# Substitution energy, maximum gap near the Fermi level and distance to the site's neighbours of silicon-doped crystals

This table lists the substitution energy, maximum gap near the Fermi level and distance to the site's neighbours of 13 silicon-doped crystals, which I calculated with PBE in VASP.

| crystal | crystal structure | defect | substitution energy (eV) | max. gap near the Fermi level (eV) | mean distance to neighbours (Å) |
|---|---|---|---|---|---|
| BPO4 | I-4 | Si-doped, cell of 30 atoms | 1.2 | 6.9 | 1.63 |
| ZrHf3O8 | I-42m | Si-doped, cell of 48 atoms | 3.0 | 4.1 | 1.70 |
| ScAlGa2O6 | R3 | Si-doped, cell of 40 atoms | 0.3 | 3.3 | 1.84 |
| ZrHfO4 | Cmmm | Si-doped, cell of 24 atoms | 4.3 | 3.0 | 1.88 |
| KBe2BO3F2 | R32 | Si-doped, cell of 36 atoms | 2.3 | 2.4 | 1.64 |
| Al2Ga3N5 | I-4m2 | Si-doped, cell of 50 atoms | 0.1 | 2.4 | 1.79 |
| YAl4GaN6 | Cm | Si-doped, cell of 24 atoms | 2.6 | 2.4 | 1.83 |
| In2Ge2O7 | C2/m | Si-doped, cell of 33 atoms | −1.4 | 1.5 | 1.84 |
| Ga2CdO4 | spinel | Si-doped, cell of 28 atoms | −0.9 | 1.4 | 1.85 |
| Sc3GaN4 | Pmm2 | Si-doped, cell of 32 atoms | −0.5 | 1.2 | 2.01 |
| AlCuS2 | I-42d | Si-doped, cell of 32 atoms | 2.9 | 1.0 | 2.33 |
| Ga6AsP5 | R3 | Si-doped, cell of 24 atoms | 1.4 | 0.8 | 2.30 |
| Sb2Te2S | – | Si-doped, sheet, cell of 30 atoms | 1.0 | 0.4 | 2.81 |

I see a tendency for crystals with a larger maximum gap near the Fermi level to have a smaller distance to the site's neighbours, with some exceptions. This does not hold for Si-doped ScAlGa2O6 and Si-doped KBe2BO3F2: Si-doped ScAlGa2O6 has the larger maximum gap near the Fermi level of the two, 3.3 eV against 2.4 eV, and still the larger distance to the site's neighbours, 1.84 Å against 1.64 Å. The maximum gap near the Fermi level is largest for Si-doped BPO4, at 6.9 eV, and smallest for Si-doped Sb2Te2S, at 0.4 eV. Of the crystals in the table, 7 contain oxygen. Their mean maximum gap near the Fermi level is 3.2 eV, while the others average 1.4 eV. These are neutral defects. Any atom added or removed is taken from or given to the pure element.